The following table presents calculated values of the minimum direct gaps for 15 crystals that contain aluminium. The calculations were performed in SIESTA 5.4.2 with PBE+D3. Prior to these calculations, the crystal structures were relaxed with PBEsol. The mean atomic mass requires no calculation. It is obtained from the formula of each crystal.

| crystal | mean atomic mass (u) | minimum direct gap (eV) |
|---|---|---|
| AlInCdO4 (R3m) | 45.46 | 1.14 |
| Al2GaInSb4 (Cm) | 90.69 | 0.54 |
| AlGa3O6 (Cm) | 33.21 | 2.70 |
| AlInO3 (P6_3/mmc) | 37.96 | 2.65 |
| GaAlN2 (R-3m) | 31.18 | 2.83 |
| Al3InAs2P2 (C2) | 50.94 | 1.65 |
| Al3InAs2N2 (C2) | 46.70 | 1.24 |
| Al3InSb2As2 (C2) | 73.64 | 1.20 |
| AlBN2 (R3m) | 16.45 | 3.97 |
| AlGa2AsP2 (P3m1) | 50.55 | 1.64 |
| AlIn2SbAs2 (Imm2) | 88.04 | 0.14 |
| AlInCu2O4 (P-6m2) | 41.61 | 1.03 |
| AlGaIn2Sb4 (I-4) | 101.67 | 0.35 |
| Al2Ga3As5 (Cm) | 63.77 | 1.13 |
| Al3Ga2As3P2 (Imm2) | 50.71 | 1.45 |

On the whole, the minimum direct gap is smaller where the mean atomic mass is higher. The tendency does not hold for Al3InAs2P2 and AlInCu2O4. The mean atomic mass is 50.94 u for Al3InAs2P2 and 41.61 u for AlInCu2O4, but the minimum direct gap of Al3InAs2P2, 1.65 eV, is larger than the 1.03 eV of AlInCu2O4.